### Crystals of three elements: density, formation energy, volume per atom and Fermi velocity

For 6 crystals of three elements we calculated density, formation energy, volume per atom and Fermi velocity with optB88-vdW, using SIESTA 5.4.2, and collected the results in the table.

```
crystal           density (g/cm³)  formation energy (eV/atom)  volume per atom (Å³)  mean Fermi velocity (×10⁵ m/s)
VCoSi2 (Pmmm)               5.705                      -0.218                 12.08                             2.2
Mn2FeCo (P4/mmm)            8.226                       0.042                 11.34                             2.5
CoNiRu2 (Cm)               10.722                       0.133                 12.38                             3.0
NiCu2Pt (I4/mmm)           12.469                      -0.052                 12.68                             3.1
TaNbMo2 (P2/m)             11.460                      -0.097                 16.87                             6.1
HfGeN2 (P4/mmm)             9.487                      -0.860                 12.21                             6.9
```

For the volume per atom, the two ends of the table are Mn2FeCo at 11.34 Å³ and TaNbMo2 at 16.87 Å³. There is a tendency for the volume per atom to be larger in crystals whose density is higher.

The tendency does not hold for Mn2FeCo and VCoSi2. The density of Mn2FeCo is higher, at 8.226 g/cm³ against 5.705 g/cm³, but its volume per atom is smaller: 11.34 Å³ against 12.08 Å³. For reference, the density follows from the mean atomic mass and the volume per atom: divide the first by the second, with mass in u and volume in Å³, and multiply by 1.6605 to get g/cm³. The 3 crystals that contain cobalt have a mean volume per atom of 11.93 Å³. The others average 13.92 Å³.